**Maximum atomic spin moments of crystals that contain oxygen**

Below are 10 crystals that contain oxygen. The maximum atomic spin moments shown for them are r2SCAN results from VASP 6.6.1. One point on the geometry. The structures come from an earlier relaxation with PBE+U. Keep in mind that the mean atomic mass is not computed. It is fixed by the formula.

```
crystal	structure	max. spin moment of an atom (μB)	mean atomic mass (u)
Fe3PbSeO8	Fdd2	3.97	45
LiMnP2O7	P2_1	3.78	21
Sr2CoSbO6	C2/m	3.02	45
Rb3MnCuO4	Cmcm	3.61	49
BaCr3O6	C2/m	2.83	39
Ba2MnAs2O9	P2_1/m	2.85	45
Na12Li2Mn2O9	P-3	4.38	22
Rb2Cr2O3F2	Cm	2.73	40
Lu3CoO6	Cmc2_1	2.93	68
Sr6VMn3O14	Amm2	3.14	40
```

The mean atomic mass and the maximum atomic spin moment do not track each other here. Knowing one tells you little about the other. In the table, Na12Li2Mn2O9 has the largest maximum atomic spin moment. That value is 4.38 μB. At the other end sits Rb2Cr2O3F2, with 2.73 μB.